## Calculated band gap and effective hole mass of crystals that contain aluminium

We calculated the band gap and effective hole mass for 15 crystals that contain aluminium and collected the results in the table below. The method was r2SCAN+rVV10, and the program was VASP. We did not relax the structures in this step. They had already been relaxed with r2SCAN. The mean atomic mass in the table was not a result of the calculations. It followed directly from the chemical formula.

| crystal | structure | band gap (eV) | mean atomic mass (u) | hole mass (mₑ) |
|---|---|---|---|---|
| Al2O3 | R-3c | 7.1 | 20.4 | 1.07 |
| BaZrAl2O6 | P2_1/c | 4.6 | 37.9 | 1.50 |
| LuAlO3 | P6_3/mmc | 4.1 | 50.0 | 1.20 |
| AlB2N3 | I-4m2 | 3.8 | 15.1 | 0.75 |
| La2YAl3O9 | P-3m1 | 3.7 | 39.4 | 0.85 |
| LaAl2BiO6 | P4_2/mcm | 3.3 | 49.8 | 1.13 |
| AlInO3 | P6_3/mmc | 3.0 | 38.0 | 1.46 |
| Al2Ga3N5 | R3m | 2.8 | 33.3 | 0.57 |
| Al2B4PN5 | C222 | 2.5 | 16.5 | 0.67 |
| Al3InP4 | P-4m2 | 1.8 | 40.0 | 0.34 |
| Sc6Al3GaIn2N12 | P-1 | 1.7 | 34.1 | 0.71 |
| Al5GaAs3P3 | P3m1 | 1.6 | 43.5 | 0.32 |
| ScAlIn2N4 | I-4m2 | 1.3 | 44.7 | 0.83 |
| AlGa3P3N | Pmm2 | 1.0 | 42.9 | 0.26 |
| AlB2P3 | I-4m2 | 0.8 | 23.6 | 0.31 |

As a rule, a larger effective hole mass went along with a larger band gap in this table. The rule was a tendency, and it had exceptions. Not all crystals followed this. Compared with Al2Ga3N5, ScAlIn2N4 had a larger effective hole mass, 0.83 mₑ against 0.57 mₑ, and still a smaller band gap, 1.3 eV against 2.8 eV. Of all the crystals, BaZrAl2O6 had the largest effective hole mass (1.50 mₑ), while AlGa3P3N had the smallest (0.26 mₑ).